For 10 copper-doped crystals, the maximum atomic spin moment, change in volume per atom and distance to the site's neighbours were calculated with PBE. The program used was VASP. The table below shows the results.

```
crystal     crystal structure                      defect  max. spin moment of an atom (μB)  change in volume (%)  mean distance to neighbours (Å)
MgTe                 wurtzite  Cu-doped, cell of 36 atoms                              0.22                  -1.3                           2.6416
CdSe              zinc blende  Cu-doped, cell of 32 atoms                              0.24                  -2.2                           2.4548
TaCo2             cubic Laves  Cu-doped, cell of 24 atoms                              0.25                   0.4                           2.3963
Ti2MnNiO6                  R3  Cu-doped, cell of 40 atoms                              4.20                   0.1                           2.1859
Mg2ZnCdO4                P4mm  Cu-doped, cell of 32 atoms                              0.53                   1.3                           2.1736
MgZnCdO3                 Imm2  Cu-doped, cell of 30 atoms                              0.56                  -2.5                           2.0209
MgZn2CdO4                  Pm  Cu-doped, cell of 32 atoms                              0.57                  -2.2                           2.0140
MgZn3O4                 P-43m  Cu-doped, cell of 32 atoms                              0.57                  -0.3                           2.0094
MgZn3Cd2O6                 R3  Cu-doped, cell of 24 atoms                              0.59                  -2.8                           2.0031
Zn5CdO6                  Pmm2  Cu-doped, cell of 24 atoms                              0.58                  -0.4                           1.9999
```

Among these crystals, the distance to the site's neighbours ranges from 1.9999 Å for Cu-doped Zn5CdO6 to 2.6416 Å for Cu-doped MgTe. Crystals with a larger maximum atomic spin moment mostly have a smaller distance to the site's neighbours. This is a tendency, not a strict rule. The tendency does not hold for Cu-doped Ti2MnNiO6 and Cu-doped MgZn3O4. For Cu-doped Ti2MnNiO6, the maximum atomic spin moment is 4.20 μB and the distance to the site's neighbours is 2.1859 Å. For Cu-doped MgZn3O4, they are 0.57 μB and 2.0094 Å. So Cu-doped Ti2MnNiO6 has the larger maximum atomic spin moment but the larger distance to the site's neighbours. If we take the 7 crystals that contain oxygen, their average distance to the site's neighbours is 2.0581 Å. The remaining crystals average 2.4976 Å.